### Calculated densities of crystals of space group P-3m1

Calculations with PBE, run in the unnamed code, provide the densities of the 12 crystals of space group P-3m1 listed below. The column for mean atomic mass follows from the formula of each crystal and does not depend on the calculations.

```
crystal,density (g/cm³),mean atomic mass (u)
Ga2S5,2.1,42.8
La2AlF,5.5,81.0
HfAl5N6,6.1,33.1
Ti2H3,4.1,19.8
Hf7S,12.3,160.2
GaO3,4.5,29.4
Hg2Te3,8.8,156.8
Ga2InP3,5.2,57.9
Al2C3,3.4,18.0
Bi2Te3,7.0,160.2
Zn2Br3,4.4,74.1
SnSe2,5.0,92.2
```

A higher density is usually accompanied by a higher mean atomic mass in this table. Not every pair follows the trend. HfAl5N6, whose density is higher than that of Zn2Br3 (6.1 g/cm³ versus 4.4 g/cm³), has a mean atomic mass of 33.1 u, which is lower than the 74.1 u found for Zn2Br3. The lower density of Zn2Br3 compared with HfAl5N6, despite its heavier atoms, follows from the volume per atom, which is 27.76 Å³ for Zn2Br3 and 9.05 Å³ for HfAl5N6.